This page collects calculated mean nearest-neighbour distances for 11 crystals that contain zirconium. The calculations used PBEsol as implemented in VASP 6.6.1. Unlike the other columns, the mean atomic mass needs no calculation and follows from the formula.

```
crystal	mean nearest-neighbour distance (Å)	mean atomic mass (u)
ZrVB4 (Immm)	1.9764	30.90
Zr2HfWF12 (R-3m)	2.0307	48.30
ZrNb3C4 (Cmmm)	2.2330	52.25
ZrTaAl12WMo (Pmm2)	2.6956	54.73
ZrTaO4 (I4_1md)	2.0284	56.03
BaSrZrHfO6 (P4mm)	2.2302	59.07
Zr3HfC4 (Cmmm)	2.3215	62.53
Zr2TaC2N (I4/mmm)	2.2278	66.90
ZrSe2 (Pbcn)	2.6225	83.06
ZrPtGe2 (Pmn2_1)	2.5856	107.89
ZrTe2 (C2/m)	2.8803	115.47
```

The mean nearest-neighbour distance mostly follows the mean atomic mass. A crystal whose mean atomic mass is higher usually also has a larger mean nearest-neighbour distance. The tendency does not hold for Zr2TaC2N and ZrTaAl12WMo. With a mean atomic mass of 66.90 u against 54.73 u, Zr2TaC2N still has a mean nearest-neighbour distance of 2.2278 Å, which is smaller than the 2.6956 Å of ZrTaAl12WMo.